The table below lists maximum shift of a host atom and outward shift of the neighbours for 8 point defects in crystals that contain yttrium, all calculated with r2SCAN in VASP.

| crystal | crystal structure | defect | max. shift of a host atom (Å) | mean outward shift of neighbours (Å) |
|---|---|---|---|---|
| LaYAl2O6 | Imm2 | Al vacancy, cell of 39 atoms | 0.23 | 0.12 |
| NaYS2 | R-3m | Na-on-Y antisite, cell of 28 atoms | 0.11 | 0.11 |
| YNbO4 | C2/c | Y-on-Nb antisite, cell of 24 atoms | 0.35 | 0.28 |
| Y3C2I | P-3m1 | I vacancy, cell of 23 atoms | 0.02 | -0.01 |
| YSc5N6 | P2/m | Y-on-Sc antisite (site 1 of 3), cell of 24 atoms | 0.06 | 0.06 |
| YRh | CsCl type | Rh-on-Y antisite, cell of 32 atoms | 0.20 | 0.03 |
| Y2PF3 | Cmmm | F vacancy (site 1 of 2), cell of 23 atoms | 0.17 | 0.13 |
| YB4 | P4/mbm | Y vacancy, cell of 39 atoms | 0.08 | 0.00 |

Maximum shift of a host atom and outward shift of the neighbours tend to go up together here: where the maximum shift of a host atom is larger, the outward shift of the neighbours is mostly larger as well. The Rh-on-Y antisite in YRh and the Na-on-Y antisite in NaYS2 don't fit this. The maximum shift of a host atom of the Rh-on-Y antisite in YRh is larger (0.20 Å vs. 0.11 Å), but its outward shift of the neighbours of 0.03 Å is smaller than the 0.11 Å of the Na-on-Y antisite in NaYS2.